## Crystals that contain iron: density of states near the Fermi level and maximum atomic spin moment

Below are revTPSS results for 12 crystals that contain iron. The calculations were run in VASP and give the density of states near the Fermi level and maximum atomic spin moment of each crystal. The atomic positions and cell shapes were taken from a prior PBEsol relaxation.

| crystal | structure | DOS within 0.2 eV of the Fermi level (states/eV per atom) | max. spin moment of an atom (μB) |
|---|---|---|---|
| MnFePd6 | P4/mmm | 0.702 | 3.921 |
| MnFeNi3Pd3 | P-4m2 | 0.600 | 3.721 |
| FeNi2Pd | P4/mmm | 0.718 | 3.044 |
| FeCoNiPd | Pmmm | 0.507 | 2.913 |
| SrLaFe2O6 | R32 | 0.336 | 2.782 |
| FeNi3 | Cmmm | 0.951 | 2.730 |
| Fe3Ni | C2/m | 0.881 | 2.565 |
| Fe3CoNi | R3m | 1.078 | 2.474 |
| Fe2Ge | P6_3/mmc | 0.882 | 2.387 |
| MnFe | Cmme | 1.300 | 2.212 |
| La2MnFeSi2 | P-4m2 | 0.908 | 2.120 |
| Fe3Ni | Cu3Au type | 1.265 | 2.113 |

The density of states near the Fermi level of MnFe is the highest in this set, at 1.300 states/eV per atom. At the other end, SrLaFe2O6 has a density of states near the Fermi level of 0.336 states/eV per atom. Density of states near the Fermi level and maximum atomic spin moment tend to move in opposite directions. Where the density of states near the Fermi level is higher, the maximum atomic spin moment is usually smaller. The trend does not hold for MnFePd6 and SrLaFe2O6. MnFePd6 has a higher density of states near the Fermi level than SrLaFe2O6 (0.702 states/eV per atom and 0.336 states/eV per atom). Its maximum atomic spin moment of 3.921 μB is still larger than the 2.782 μB of SrLaFe2O6. Of the crystals listed, 4 contain palladium. These have a mean density of states near the Fermi level of 0.632 states/eV per atom, compared with 0.950 states/eV per atom for the remainder.